## Crystals that contain nitrogen: maximum atomic spin moments

The table lists the maximum atomic spin moments of 10 crystals that contain nitrogen, calculated with LDA in FLEUR. These calculations use structures previously relaxed with PBE. Unlike the other columns, the mean atomic mass comes from the formula alone.

| crystal | max. spin moment of an atom (μB) | mean atomic mass (u) |
|---|---|---|
| GdN (rock salt) | 6.952 | 85.63 |
| HfCrN (Cmmm) | 0.000 | 81.50 |
| Hf3VCN3 (Amm2) | 0.185 | 80.06 |
| NdN (rock salt) | 2.981 | 79.12 |
| HfVN2 (P4/mmm) | 0.297 | 64.36 |
| Nb2CrN3 (Immm) | 2.200 | 46.64 |
| Nb2CrN3 (I4/mmm) | 2.329 | 46.64 |
| TiCr3N (R-3m) | 0.000 | 43.57 |
| Mn2N (Pbcn) | 1.657 | 41.29 |
| MnGeN2 (P3m1) | 2.016 | 38.90 |

Here the mean atomic mass says little about the maximum atomic spin moment. Similar mean atomic mass does not mean similar maximum atomic spin moment: Hf3VCN3 and NdN have 80.06 u and 79.12 u, but 0.185 μB and 2.981 μB. For the 3 crystals that contain hafnium, the mean maximum atomic spin moment is 0.161 μB. For the rest it is 2.591 μB.